**Computed density and volume per atom for crystals that contain sulfur**

For 17 crystals that contain sulfur I computed the density and volume per atom with rev-vdW-DF2. The calculations were carried out in CP2K, and the table summarizes the results.

```
crystal,density (g/cm³),volume per atom (Å³)
WS3 (P4/nmm),4.03,28.865
LiAlS2 (I-42d),2.06,19.794
WTeS (R3m),8.84,21.511
Zr4Te5S3 (Cm),5.38,28.294
Mo4Te5S3 (P3m1),6.81,22.701
Zr2Se3S (Cm),5.02,24.905
Bi2Te2S (R3m),7.26,32.267
Hf4TeSe6S (P3m1),7.32,25.479
TiMo3S8 (P-6m2),4.47,18.318
Sn4TeSe3S4 (Pm),5.15,25.986
In2S3 (R-3c),4.74,22.838
Nb3SnS8 (Imm2),4.44,20.361
Zr4TeSe6S (P3m1),5.35,25.838
Ti2W2SeS7 (Cm),5.64,18.819
Re2SeS3 (P3m1),8.35,18.151
NbMoSe2S2 (R3m),5.69,19.986
MgPb2SeS2 (P-3m1),6.44,25.010
```

The volume per atom ranges from 18.151 Å³ for Re2SeS3 to 32.267 Å³ for Bi2Te2S. Knowing the density of a crystal here gives no clear indication of its volume per atom. For each crystal, the density is the mean atomic mass (in u) over the volume per atom (in Å³), multiplied by 1.6605 to express it in g/cm³.

Whether all of these crystals can be prepared is not addressed by calculations of this type, and several of them have so far been proposed only on paper.